On the mean nearest-neighbour distance and density of crystals that contain terbium

For 6 crystals that contain terbium I calculated the mean nearest-neighbour distance and density with SevenNet-0, using SevenNet, and the following table sets out the results. The column with the mean atomic mass needs no calculation, since the formula already fixes it.

```
crystal             mean atomic mass (u)  mean nearest-neighbour distance (Å)  density (g/cm³)
TbVO4 (I4_1/amd)                      46                                 1.84            5.439
TbY2ClO4 (P4/mmm)                     55                                 2.37            5.248
TbAs (rock salt)                     117                                 2.93            7.733
TbTe2 (P4/nmm)                       138                                 3.18            7.792
TbBi (rock salt)                     184                                 3.18            9.493
Tb3Al (Cu3Au type)                   126                                 3.38            7.688
```

On the whole, crystals with a larger mean nearest-neighbour distance also have a higher mean atomic mass, though the rule is not strict. Not every pair fits. For Tb3Al and TbBi the mean nearest-neighbour distance is 3.38 Å and 3.18 Å, the mean atomic mass 126 u and 184 u, so Tb3Al has the lower mean atomic mass in spite of its larger mean nearest-neighbour distance. At one end of the range in mean nearest-neighbour distance stands Tb3Al with 3.38 Å, at the other TbVO4 with 1.84 Å.